**A table of mean nearest-neighbour distance and surface energy for films that contain silver**

Using PET-OMat-S in UPET 0.3.1, we obtained the mean nearest-neighbour distance and surface energy of 16 films that contain silver. The table shows them.

```
crystal          crystal structure    film  mean nearest-neighbour distance (Å)  surface energy (J/m²)
MgAg3(111)              Cu3Au type   4.7 Å                                 2.91                  0.744
Ag3Au(11-20)                  R-3m   8.8 Å                                 2.86                  0.837
Ag6Au7(10-11)                 R-3m   9.3 Å                                 2.80                  0.647
CuAg2Sn(100)                  Pmmn   4.7 Å                                 2.79                  0.644
AgPd2Sn2(11-20)               P3m1   8.9 Å                                 2.72                  0.756
CrAgTe2(11-20)               P-3m1   6.3 Å                                 2.71                  0.458
Ag4TeSe5(110)                 I4/m   6.2 Å                                 2.69                  0.340
Li2AlAg(110)                 F-43m   6.6 Å                                 2.64                  0.817
NaAgBrCl(11-20)                R3m   6.2 Å                                 2.62                  0.190
InAgSe2(110)                 I-42d   8.8 Å                                 2.59                  0.261
Ag2SiTe3(010)               Cmc2_1   3.8 Å                                 2.56                  0.161
Ni2AgAu(010)                  C2/m   6.9 Å                                 2.54                  1.221
CoAg(11-20)                WC type   4.1 Å                                 2.47                  1.154
Ni5Ag2(100)                   C2/m   5.1 Å                                 2.45                  1.513
CoAgSi2(010)                Pmn2_1   6.5 Å                                 2.36                  0.823
AlAgHg2S4(100)               I-42m  11.5 Å                                 2.35                  0.274
```

In this table, mean nearest-neighbour distance and surface energy show no clear relation. The mean nearest-neighbour distance of Ag2SiTe3(010) (2.56 Å) is close to that of Ni2AgAu(010) (2.54 Å). The surface energy, however, is 0.161 J/m² for Ag2SiTe3(010) and 1.221 J/m² for Ni2AgAu(010). The largest mean nearest-neighbour distance in the table belongs to MgAg3(111) (2.91 Å). The smallest mean nearest-neighbour distance belongs to AlAgHg2S4(100) (2.35 Å).